Let me start with what is in the table: 14 crystals of space group P6_3mc and their shear modulus, mean nearest-neighbour distance and transverse speed of sound, each value from a UPET calculation with PET-OMAD-S.

| crystal | shear modulus (GPa) | mean nearest-neighbour distance (Å) | transverse speed of sound (km/s) |
|---|---|---|---|
| SiC | 176 | 1.886 | 7.4 |
| WSiC2 | 77 | 1.923 | 3.0 |
| NbAlC2 | 51 | 2.021 | 3.3 |
| NbInC2 | 41 | 2.053 | 2.5 |
| TaInC2 | 44 | 2.056 | 2.2 |
| BeHgS2 | 30 | 2.190 | 2.2 |
| NaSnN | 41 | 2.296 | 2.9 |
| ZnS | 34 | 2.319 | 2.9 |
| ZnHgS2 | 23 | 2.374 | 1.9 |
| CdS | 16 | 2.523 | 1.8 |
| CdHgS2 | 15 | 2.530 | 1.6 |
| NaCdP | 19 | 2.638 | 2.3 |
| HgCdTe2 | 10 | 2.816 | 1.2 |
| Na2LiSb | 6 | 2.911 | 1.4 |

Most of the time, the crystal with the higher shear modulus is the one with the smaller mean nearest-neighbour distance. Not every pair fits. With 44 GPa, TaInC2 has a higher shear modulus than NbInC2 (41 GPa), and still its mean nearest-neighbour distance of 2.056 Å is larger than that of NbInC2, 2.053 Å. Nothing in the table has a mean nearest-neighbour distance above that of Na2LiSb, 2.911 Å, or below that of SiC, 1.886 Å.